# Computed band gap and volume per atom of crystals of space group Cm that contain oxygen

For 13 crystals of space group Cm that contain oxygen, the table reports band gap and volume per atom. All entries come from PBE calculations run in SIESTA.

\begin{tabular}{lrr}
\hline
crystal & band gap (eV) & volume per atom (Å³) \\
\hline
HfTiNb2O8 & 0.0 & 12.840 \\
GeSnO3 & 0.4 & 14.596 \\
MgZn3CdO5 & 0.8 & 13.172 \\
MgSiO3 & 1.1 & 10.673 \\
LuAl2GaO6 & 3.0 & 11.598 \\
Lu2AlGaO6 & 3.0 & 13.120 \\
Sc2AlInO6 & 3.0 & 12.826 \\
Ba2ZrHf3Sn2O12 & 3.2 & 14.832 \\
Na2BrClO6 & 3.4 & 16.149 \\
ZrHf2SiO8 & 3.5 & 12.881 \\
K2BrClO6 & 3.6 & 17.260 \\
Rb2BrClO6 & 3.6 & 18.409 \\
Cs2BrClO6 & 3.7 & 20.238 \\
\hline
\end{tabular}

Cs2BrClO6 has the largest band gap in the table, at 3.7 eV, and HfTiNb2O8 the smallest, at 0.0 eV. Across the table, band gap mostly increases along with volume per atom, so a larger volume per atom tends to mean a larger band gap. For GeSnO3 (volume per atom 14.596 Å³, band gap 0.4 eV) and LuAl2GaO6 (volume per atom 11.598 Å³, band gap 3.0 eV), the tendency fails: the larger volume per atom belongs to GeSnO3, yet its band gap is smaller. MgZn3CdO5 and Lu2AlGaO6 have nearly the same volume per atom (13.172 Å³ and 13.120 Å³) but clearly different band gap: 0.8 eV against 3.0 eV.